**Maximum shift of a host atom, outward shift of the neighbours and defect formation energy in a set of silicon vacancies**

I used GPAW with PBE to calculate the maximum shift of a host atom, outward shift of the neighbours and defect formation energy of 10 silicon vacancies, and the table lists the results.

| crystal | crystal structure | defect | max. shift of a host atom (Å) | mean outward shift of neighbours (Å) | defect formation energy (eV) |
|---|---|---|---|---|---|
| NiSi2 | fluorite | Si vacancy, cell of 23 atoms | 0.06 | 0.0 | 0.80 |
| Si6SnC | R3m | Si vacancy (next to 3 Si and 1 Sn), cell of 31 atoms | 0.87 | −0.3 | 1.15 |
| SiGe3 | P3m1 | Si vacancy (site 2 of 2), cell of 31 atoms | 0.50 | −0.1 | 2.20 |
| W3MoSi7Ge | I4mm | Si vacancy (next to 1 Ge, 4 Si and 5 W), cell of 23 atoms | 0.17 | 0.0 | 2.48 |
| SiGe | Pmc2_1 | Si vacancy (next to 3 Ge and 1 Si), cell of 23 atoms | 0.49 | −0.3 | 2.66 |
| Si9Ge5 | Cm | Si vacancy (site 6 of 9), cell of 27 atoms | 0.32 | −0.2 | 2.77 |
| Si5Ge3 | C2/c | Si vacancy (site 2 of 3), cell of 31 atoms | 0.28 | −0.2 | 3.00 |
| Si11Ge | P-4m2 | Si vacancy (site 3 of 6), cell of 47 atoms | 0.14 | −0.1 | 3.39 |
| ZrSi5C6 | R3 | Si vacancy (site 3 of 3), cell of 23 atoms | 0.15 | 0.1 | 7.41 |
| Si5GeN8 | I-4 | Si vacancy (site 1 of 2), cell of 27 atoms | 0.19 | 0.1 | 10.08 |

The table shows a general trend of smaller outward shifts of the neighbours in crystals with larger maximum shifts of a host atom. The Si vacancy in Si5GeN8 does not fit this tendency: its maximum shift of a host atom is larger than that of the Si vacancy in Si11Ge (0.19 Å against 0.14 Å), yet its outward shift of the neighbours is larger (0.1 Å against −0.1 Å). At 0.87 Å, the maximum shift of a host atom of the Si vacancy in Si6SnC is the largest in the set. The smallest maximum shift of a host atom belongs to the Si vacancy in NiSi2, with 0.06 Å.

Each defect is neutral, and its energy is stated for atoms exchanged with the pure elements.